# Data on crystals that contain germanium: shear modulus and bulk modulus

Listed here are 15 crystals that contain germanium together with their shear modulus and bulk modulus, which were computed with PBEsol using GPAW.

| crystal | structure | shear modulus (GPa) | bulk modulus (GPa) |
|---|---|---|---|
| LiTlGe | P6_3mc | 20 | 43 |
| TiSi3Ge4 | P-43m | 20 | 74 |
| TiGeN2O | Cc | 37 | 76 |
| SiGeO4 | F-43m | 39 | 135 |
| Hf4Ni4GeSn3 | P-43m | 86 | 145 |
| HfPdGe | half-Heusler | 60 | 151 |
| Hf4Ni4Ge3Sn | P-43m | 88 | 154 |
| Si3Ge2C3 | Fmm2 | 116 | 159 |
| GeSnO3 | cubic perovskite | 78 | 171 |
| TaWSi2Ge2 | Cmmm | 160 | 196 |
| TaWSi2Ge2 | P4/mmm | 156 | 196 |
| SiGeSn2O8 | I-4 | 52 | 200 |
| Nb2Co2SiGe | P-4m2 | 111 | 204 |
| NiRu2Si2Ge | P4/mmm | 84 | 233 |
| TiGeO4 | Cmmm | 122 | 234 |

Among the entries, TiGeO4 has the highest bulk modulus at 234 GPa, while LiTlGe has the lowest, at 43 GPa. There is a general tendency for the bulk modulus to be higher in crystals whose shear modulus is higher. The tendency does not hold for every pair. Hf4Ni4Ge3Sn has the higher shear modulus (88 GPa against 52 GPa for SiGeSn2O8), yet its bulk modulus of 154 GPa is lower than that of SiGeSn2O8, at 200 GPa. Another case of this kind is found in Si3Ge2C3 and NiRu2Si2Ge. At 116 GPa, the shear modulus of Si3Ge2C3 is higher than the 84 GPa of NiRu2Si2Ge, but the bulk modulus of Si3Ge2C3, 159 GPa, is lower than the 233 GPa of NiRu2Si2Ge. It should be kept in mind that calculations like these leave open whether all of the crystals can be made, as some exist only on paper.